Computed band gaps for crystals of four elements

We calculated the band gaps of 16 crystals of four elements. The method was SCAN. The calculations ran in VASP. Before these calculations, all structures were relaxed with PBEsol. Note the difference between the columns. The mean atomic mass follows from the formula, not from the calculations.

```
crystal       structure  mean atomic mass (u)  band gap (eV)
Al2GaBN4           P3m1                  23.8            3.9
NaLiTa2O6            R3                  48.8            3.8
BaTiB2O6            R-3                  30.3            3.0
Zn2Al3GaO8           Cm                  29.2            2.9
Na2ZrMoO6            R3                  32.9            2.4
SiGeSn2O8            Pm                  38.8            2.1
Rb2InAgCl6        Fm-3m                  60.6            1.3
YScGaN3              Cm                  40.9            1.2
GaCuPCl      I2_12_12_1                  49.9            1.0
Y2ScAlN4            R3m                  38.2            0.6
Mg2Co3Ni3C2       P-4m2                  42.6            0.0
La2AuSi3Ge3        Amm2                  86.3            0.0
Ba2TiVS6          P-3m1                  56.6            0.0
Zr2HfSiS8          Pmm2                  53.8            0.0
Sn2Pb2TeSe3      I4/mmm                 127.0            0.0
Fe2CoNi2Pt3        Pmm2                 109.2            0.0
```

Compare the band gap with the mean atomic mass. Where the band gap is larger, the mean atomic mass tends to be lower. The tendency does not hold for Rb2InAgCl6 and Mg2Co3Ni3C2. The band gap of Rb2InAgCl6 is 1.3 eV, that of Mg2Co3Ni3C2 is 0.0 eV. The mean atomic mass of Rb2InAgCl6 is 60.6 u, that of Mg2Co3Ni3C2 is 42.6 u, so it is higher for Rb2InAgCl6.

Keep in mind that some of these crystals exist only on paper. The calculations do not show which of them can be made.